**The maximum gap near the Fermi level, change in volume per atom and distance to the site's neighbours of point defects in crystals that contain oxygen from calculation**

For each of 8 point defects in crystals that contain oxygen, the table gives the maximum gap near the Fermi level, change in volume per atom and distance to the site's neighbours as calculated with rev-vdW-DF2 in VASP.

```
crystal  crystal structure                                              defect  max. gap near the Fermi level (eV)  change in volume (%)  mean distance to neighbours (Å)
Li2O          antifluorite                           K-doped, cell of 48 atoms                                4.90                 6.206                            2.353
ScHO2               Cmc2_1                                               25% N                                3.31                 5.975                            1.040
CdH2O2               P-3m1                          Ca-doped, cell of 45 atoms                                1.81                 0.754                            2.338
ZnPb2O3               P4mm                                            12.5% In                                1.04                −0.644                            2.230
BiIO                P4/nmm                          Sn-doped, cell of 24 atoms                                1.00                −0.725                            2.258
TlSbO2                P4mm  12.5% Zn, −2.25% biaxial strain in the (001) plane                                0.96                −1.381                            2.084
MnH2O2                C2/m                          Cu-doped, cell of 30 atoms                                0.79                −1.447                            2.202
SnPbO2                Imma                                              25% Al                                0.87                −3.075                            1.854
```

The largest maximum gap near the Fermi level in the table belongs to K-doped Li2O (4.90 eV), the smallest to Cu-doped MnH2O2 (0.79 eV). The maximum gap near the Fermi level and the change in volume per atom tend to move together in this set: crystals with a larger maximum gap near the Fermi level usually have a larger change in volume per atom. Against this trend, SnPbO2 with 25% Al has a change in volume per atom of −3.075 %, which is smaller than the −1.447 % of Cu-doped MnH2O2, although its maximum gap near the Fermi level of 0.87 eV is larger than the 0.79 eV of Cu-doped MnH2O2.